This section reports band gaps of 12 crystals that contain arsenic, computed with PBEsol0 in the unnamed plane-wave code. Geometry relaxation had been carried out with PBE and was not repeated here. The column of mean atomic mass is included for reference and is determined by composition alone.

| crystal | structure | mean atomic mass (u) | band gap (eV) |
|---|---|---|---|
| Cs3Rb2Ca2As3 | Imm2 | 87 | 1.21 |
| Al3Ga2Sb2As3 | R3m | 69 | 1.13 |
| In3AsP2 | I-4m2 | 80 | 1.25 |
| AlAs | zinc blende | 51 | 2.74 |
| Al4GaAs4P | R3m | 51 | 2.54 |
| Al5Sb2As3 | R3m | 60 | 1.80 |
| GaAs | zinc blende | 72 | 1.53 |
| Cs5Ca2As3 | I4/mmm | 97 | 1.20 |
| In5As3P2 | Imm2 | 86 | 0.93 |
| Rb5Ca2As3 | I4/mmm | 73 | 1.02 |
| AlInSbAs | P3m1 | 85 | 1.05 |
| InAs | zinc blende | 95 | 0.60 |

The largest band gap in the table belongs to AlAs (2.74 eV), the smallest to InAs (0.60 eV). A higher mean atomic mass mostly goes with a smaller band gap in this set.

The tendency does not hold for Cs3Rb2Ca2As3 compared with Rb5Ca2As3. With a higher mean atomic mass (87 u, against 73 u for Rb5Ca2As3), Cs3Rb2Ca2As3 has a larger band gap, 1.21 eV against 1.02 eV. One more exception is given by In3AsP2 and Al3Ga2Sb2As3. Although the mean atomic mass of In3AsP2 is higher (80 u compared with 69 u), the band gap of In3AsP2 is larger (1.25 eV compared with 1.13 eV). In the series AlAs 2.74 eV, GaAs 1.53 eV, InAs 0.60 eV, where one element is replaced by the next heavier member of its group, the band gap falls monotonically.